Below are 16 point defects in crystals that contain sulfur with their outward shift of the neighbours, maximum shift of a host atom and defect formation energy. The values were calculated with PBE+D3(BJ), using VASP.

| crystal | crystal structure | defect | mean outward shift of neighbours (Å) | max. shift of a host atom (Å) | defect formation energy (eV) |
|---|---|---|---|---|---|
| WMoS4 | P-6m2 | W vacancy, +2% biaxial strain in the (0001) plane, cell of 23 atoms | 0.025 | 0.1 | 6.333 |
| Ta3NbS8 | Pmm2 | Ta vacancy (site 1 of 3), cell of 23 atoms | 0.025 | 0.1 | 5.851 |
| Mo4Se7S | P3m1 | Mo vacancy (site 3 of 4), cell of 35 atoms | −0.042 | 0.0 | 5.375 |
| W2SeS3 | R3m | W vacancy (next to 3 S and 3 Se), cell of 23 atoms | −0.043 | 0.1 | 5.372 |
| Ta2PdS6 | C2/m | Pd-on-Ta antisite, cell of 27 atoms | 0.040 | 0.3 | 4.408 |
| Nb2W2SeS7 | P3m1 | S vacancy (site 4 of 7), cell of 35 atoms | −0.008 | 0.0 | 3.756 |
| NbW2MoS8 | Pmm2 | S vacancy (site 4 of 4), cell of 23 atoms | −0.032 | 0.0 | 3.662 |
| TaMoSe2S2 | P-6m2 | Ta vacancy, −3% biaxial strain in the (0001) plane, cell of 23 atoms | −0.039 | 0.1 | 2.919 |
| ReMo3Te4S4 | Pm | Te vacancy (site 2 of 4), cell of 23 atoms | −0.111 | 0.2 | 1.921 |
| HfSnSe2S2 | P3m1 | Sn-on-S antisite (next to 3 Sn), cell of 24 atoms | 0.045 | 0.1 | 1.886 |
| TaMo3Te2S6 | P-6m2 | Te vacancy, cell of 35 atoms | −0.066 | 0.1 | 1.717 |
| Mo4TeSe4S3 | Cm | Te-on-Se antisite (site 4 of 4), cell of 24 atoms | 0.043 | 0.1 | 0.637 |
| Nb2ReMoS8 | Pmm2 | Mo-on-Nb antisite (site 1 of 2), cell of 24 atoms | −0.034 | 0.0 | 0.395 |
| TiMoSe2S2 | P-6m2 | S-on-Se antisite, cell of 24 atoms | −0.026 | 0.0 | −0.453 |
| WSeS | R3m | S-on-Se antisite, cell of 36 atoms | −0.010 | 0.0 | −0.615 |
| Ta2W2Se3S5 | Cm | S-on-Se antisite (site 1 of 3), cell of 24 atoms | −0.061 | 0.1 | −0.618 |

In this table the defect formation energy and the outward shift of the neighbours show no clear relation. The defect formation energy of the Te vacancy in ReMo3Te4S4 is 1.921 eV, that of the Sn-on-S antisite in HfSnSe2S2 1.886 eV, almost equal. Their outward shifts of the neighbours differ clearly, −0.111 Å against 0.045 Å.

These are neutral defects. The reference for the exchanged atoms is the pure elements.